Mean nearest-neighbour distance, density and band gap for crystals that contain selenium

The table lists the mean nearest-neighbour distance, density and band gap of 9 crystals that contain selenium, calculated with r2SCAN in VASP 6.6.1. The formula, not the calculation, gives the mean atomic mass.

| crystal | mean nearest-neighbour distance (Å) | mean atomic mass (u) | density (g/cm³) | band gap (eV) |
|---|---|---|---|---|
| Cd3Te2Se (P-6m2) | 2.97 | 112 | 6.9 | 0.000 |
| Ag2Se (I4/mmm) | 2.77 | 98 | 7.5 | 0.000 |
| Sn2Sb2Se5 (Cm) | 2.73 | 97 | 5.6 | 0.000 |
| AlAuSe2 (I-42d) | 2.46 | 95 | 6.6 | 0.615 |
| PdSe (zinc blende) | 2.45 | 93 | 6.8 | 0.000 |
| Zr3HfSe8 (R-3m) | 2.68 | 90 | 6.7 | 0.000 |
| MgZnCd2Se4 (Amm2) | 2.53 | 79 | 4.9 | 1.562 |
| Fe6TeSe5 (R32) | 2.50 | 71 | 6.4 | 0.664 |
| MnBeSe2 (P-4m2) | 2.34 | 55 | 4.4 | 1.151 |

Cd3Te2Se has the largest mean nearest-neighbour distance in the table (2.97 Å), MnBeSe2 the smallest mean nearest-neighbour distance (2.34 Å). A larger mean nearest-neighbour distance tends to go with a higher mean atomic mass. Zr3HfSe8 and AlAuSe2 run against the tendency. Zr3HfSe8 has the larger mean nearest-neighbour distance, 2.68 Å against 2.46 Å, yet the lower mean atomic mass, 90 u against 95 u.